# A comparison of mean nearest-neighbour distance and band gap across crystals that contain oxygen

Calculations with PBE+D4+U in VASP provide the mean nearest-neighbour distance and band gap of the 8 crystals that contain oxygen shown in the table below. The column of mean atomic mass is obtained from the formula of each crystal rather than from the calculations.

| crystal | structure | mean nearest-neighbour distance (Å) | band gap (eV) | mean atomic mass (u) |
|---|---|---|---|---|
| ZnAlInO4 | R3m | 1.9424 | 2.244 | 38.7 |
| MgAlInO4 | R3m | 1.9468 | 2.606 | 32.9 |
| ZnO | zinc blende | 1.9496 | 1.396 | 40.7 |
| AlInCdO4 | R3m | 2.0035 | 1.004 | 45.5 |
| CuBiO2 | P4mm | 2.1157 | 0.000 | 76.1 |
| InBiO2 | P4mm | 2.2741 | 0.000 | 88.9 |
| HgBiO2 | P4mm | 2.2920 | 0.000 | 110.4 |
| AuBiO2 | P4mm | 2.3105 | 0.000 | 109.5 |

The mean band gap is 0.000 eV among the 4 crystals that contain bismuth and 1.812 eV among those that do not. The table shows a broad inverse tendency: where the band gap is larger, the mean atomic mass is usually lower.